# Young's modulus and volume per atom of crystals that contain selenium

This page lists the Young's modulus and volume per atom of 12 crystals that contain selenium. I calculated all values with PBEsol in VASP.

```json
[
  {"crystal": "LiSe3I (P6_3)", "Young's modulus (GPa)": 7.5, "volume per atom (Å³)": 38.899},
  {"crystal": "K4TiSe4 (P-43m)", "Young's modulus (GPa)": 23.3, "volume per atom (Å³)": 31.927},
  {"crystal": "CsKCdSe2 (P-4m2)", "Young's modulus (GPa)": 23.8, "volume per atom (Å³)": 34.385},
  {"crystal": "Na6AsPSe8 (P-4)", "Young's modulus (GPa)": 24.2, "volume per atom (Å³)": 23.947},
  {"crystal": "Mg3TeSe2 (I-4m2)", "Young's modulus (GPa)": 36.9, "volume per atom (Å³)": 28.402},
  {"crystal": "Cd4SeS3 (P-43m)", "Young's modulus (GPa)": 46.8, "volume per atom (Å³)": 25.624},
  {"crystal": "InCd2CuSe4 (I-42m)", "Young's modulus (GPa)": 49.8, "volume per atom (Å³)": 26.155},
  {"crystal": "Zn2HgTe2Se (Imm2)", "Young's modulus (GPa)": 53.8, "volume per atom (Å³)": 28.155},
  {"crystal": "NbCu3Te3Se (R3m)", "Young's modulus (GPa)": 59.8, "volume per atom (Å³)": 24.395},
  {"crystal": "BeSe (NiAs type)", "Young's modulus (GPa)": 83.7, "volume per atom (Å³)": 14.477},
  {"crystal": "Mg3Zn2Se5 (Immm)", "Young's modulus (GPa)": 95.9, "volume per atom (Å³)": 19.502},
  {"crystal": "OsSe2 (Pa-3)", "Young's modulus (GPa)": 285.5, "volume per atom (Å³)": 17.494}
]
```

Volume per atom ranges from 14.477 Å³ for BeSe up to 38.899 Å³ for LiSe3I. Crystals with a higher Young's modulus mostly have a smaller volume per atom, though not in every case. Zn2HgTe2Se does not fit the trend. Compared with Na6AsPSe8, its Young's modulus is higher (53.8 GPa against 24.2 GPa), while its volume per atom is larger (28.155 Å³ against 23.947 Å³).